**Minimum direct gap and mean nearest-neighbour distance of crystals of three elements**

This table contains 15 crystals of three elements. Their minimum direct gap and mean nearest-neighbour distance were computed with HSE06 in the unnamed plane-wave code.

| crystal | minimum direct gap (eV) | mean nearest-neighbour distance (Å) |
|---|---|---|
| LuTaO4 (Cmc2_1) | 5.5 | 1.989 |
| SnPb6Te7 (R-3m) | 1.0 | 3.242 |
| ScInSe2 (R3m) | 1.9 | 2.852 |
| Mg6Se5S (C2/m) | 2.9 | 2.674 |
| Mg3ZnTe4 (P-43m) | 2.8 | 2.726 |
| Ag3PSe4 (Pmn2_1) | 1.3 | 2.379 |
| CaCuAs (P6_3/mmc) | 1.2 | 2.658 |
| NbBiO4 (P2/c) | 3.3 | 1.987 |
| Nb6PbO16 (Amm2) | 3.6 | 1.947 |
| Lu2Si2O7 (C2/m) | 6.5 | 1.732 |
| GeSn4Te5 (I4) | 0.7 | 2.965 |
| ScGa3N4 (P-43m) | 3.7 | 1.978 |
| ZrCdN2 (P3m1) | 2.4 | 2.187 |
| HfCdO3 (R-3) | 4.7 | 2.084 |
| MgHgTe2 (P3m1) | 1.0 | 2.814 |

Values of mean nearest-neighbour distance extend from 1.732 Å, calculated for Lu2Si2O7, up to 3.242 Å, calculated for SnPb6Te7. A larger mean nearest-neighbour distance is in general accompanied by a smaller minimum direct gap. The tendency is not followed by LuTaO4 and Nb6PbO16. Although the mean nearest-neighbour distance of LuTaO4 is larger (1.989 Å against 1.947 Å), its minimum direct gap is larger than that of Nb6PbO16 (5.5 eV against 3.6 eV).